Below are the density and minimum direct gap of 14 crystals of space group C2/m. All values come from rSCAN calculations run in VASP.

```
crystal    density (g/cm³)  minimum direct gap (eV)
Pb2SeS               7.851                      0.6
YSc6InN8             5.068                      0.8
CdPb3Se4             7.879                      1.2
AlGaAg2O4            7.191                      1.7
GaInO3               6.693                      2.1
HfTi3O8              5.722                      2.3
Mg2C3                2.617                      2.6
AlInO3               5.821                      2.9
ScInO3               5.455                      3.6
HfSi3O8              6.132                      4.1
Li5TaO5              4.617                      4.4
Si3GeO8              4.849                      4.8
Na2AlGaO4            4.398                      5.0
Li2AlGaO4            4.324                      5.9
```

Crystals with a higher density mostly have a smaller minimum direct gap. HfSi3O8 and YSc6InN8 go against this tendency. The density of HfSi3O8 is higher (6.132 g/cm³ against 5.068 g/cm³), yet its minimum direct gap is larger: 4.1 eV against 0.8 eV. At 7.879 g/cm³, the density of CdPb3Se4 is the highest in the table. The lowest is that of Mg2C3, at 2.617 g/cm³.